This table gives calculated density and volume per atom for 9 crystals that contain oxygen. The method is PW91, and the calculations were done in VASP. The mean atomic mass is taken from the formula of each crystal. It is not a result of the calculations.

\begin{tabular}{lrrr}
\hline
crystal & density (g/cm³) & volume per atom (Å³) & mean atomic mass (u) \\
\hline
Al2O3 (R-3c) & 3.9 & 8.7 & 20.4 \\
RhO2 (fluorite) & 7.6 & 9.9 & 45.0 \\
HfO2 (rutile) & 9.2 & 12.7 & 70.2 \\
CdO (rock salt) & 7.8 & 13.6 & 64.2 \\
Eu2O3 (P-3m1) & 8.0 & 14.7 & 70.4 \\
PbO2 (P4\_2/mnm) & 8.9 & 14.8 & 79.7 \\
TiO (P4/mmm) & 3.2 & 16.6 & 31.9 \\
Ag2O (Pn-3m) & 6.9 & 18.5 & 77.2 \\
Sr3SnO (Pm-3m) & 4.8 & 27.6 & 79.5 \\
\hline
\end{tabular}

In most pairs of crystals, the one with the larger volume per atom also has the higher mean atomic mass. Not every crystal fits. TiO has the larger volume per atom (16.6 Å³, against 12.7 Å³ for HfO2) but the lower mean atomic mass (31.9 u, against 70.2 u). The volume per atom ranges from 8.7 Å³ for Al2O3 to 27.6 Å³ for Sr3SnO.